For 6 point defects in crystals that contain aluminium, maximum atomic spin moment and distance to the site's neighbours were computed at the PBE level using the unnamed code and are summarized in the table.

```
crystal    crystal structure                      defect  max. spin moment of an atom (μB)  mean distance to neighbours (Å)
KEuAl2Au2                 Cm                      25% Li                              6.80                           2.7395
Al6As3P2N               P31m  Er-doped, cell of 36 atoms                              2.65                           2.2897
Al7Ni6Ru              P4/mmm                    8.33% Fe                              0.93                           2.6778
Al2S3                   P6_1   P-doped, cell of 30 atoms                              0.31                           2.4083
Al2O3                   C2/m                    12.5% Ge                              0.16                           1.9129
ScAlIn2N4              P-42m                    12.5% Cd                              0.12                           2.2483
```

KEuAl2Au2 with 25% Li has the largest maximum atomic spin moment in the table (6.80 μB), and ScAlIn2N4 with 12.5% Cd has the smallest maximum atomic spin moment (0.12 μB). In most cases the distance to the site's neighbours is larger where the maximum atomic spin moment is larger. For Er-doped Al6As3P2N and Al7Ni6Ru with 8.33% Fe the trend does not hold: Er-doped Al6As3P2N has the larger maximum atomic spin moment (2.65 μB, 0.93 μB for Al7Ni6Ru with 8.33% Fe), and its distance to the site's neighbours of 2.2897 Å is smaller than the 2.6778 Å of Al7Ni6Ru with 8.33% Fe.